## Minimum direct gaps of crystals that contain oxygen

The minimum direct gaps of 8 crystals that contain oxygen were calculated with LDA+U in SIESTA, and the results are collected in the following table. Before these calculations, the structures were relaxed with r2SCAN, a different method. Note that the column for the mean atomic mass comes from the formula alone and not from the calculations.

```
crystal              mean atomic mass (u)  minimum direct gap (eV)
Ba2SrTi3O9 (P4/mmm)                 43.32                     2.40
NaCoO2 (R-3m)                       28.48                     2.07
V2Zn2O7 (C2/m)                      31.33                     2.47
TiSiO4 (F-43m)                      23.32                     4.48
SiO2 (P6_3/mmc)                     20.03                     6.02
TiO2 (Pnma)                         26.62                     3.49
V2O5 (Pmmn)                         25.98                     2.21
HfWO5 (I4mm)                        63.19                     1.33
```

Of all the crystals in the table, SiO2 has the largest minimum direct gap, 6.02 eV, and HfWO5 the smallest, 1.33 eV. As a rule, though not without exceptions, a higher mean atomic mass goes together with a smaller minimum direct gap in this table.

A case that runs against it is Ba2SrTi3O9, whose mean atomic mass of 43.32 u exceeds the 28.48 u of NaCoO2, while its minimum direct gap of 2.40 eV is larger than the value for NaCoO2, 2.07 eV. The same kind of reversal occurs for V2Zn2O7 relative to V2O5. Here V2Zn2O7 is the crystal with the higher mean atomic mass, 31.33 u as opposed to 25.98 u, while its minimum direct gap turns out to be larger than that of V2O5 (2.47 eV against 2.21 eV).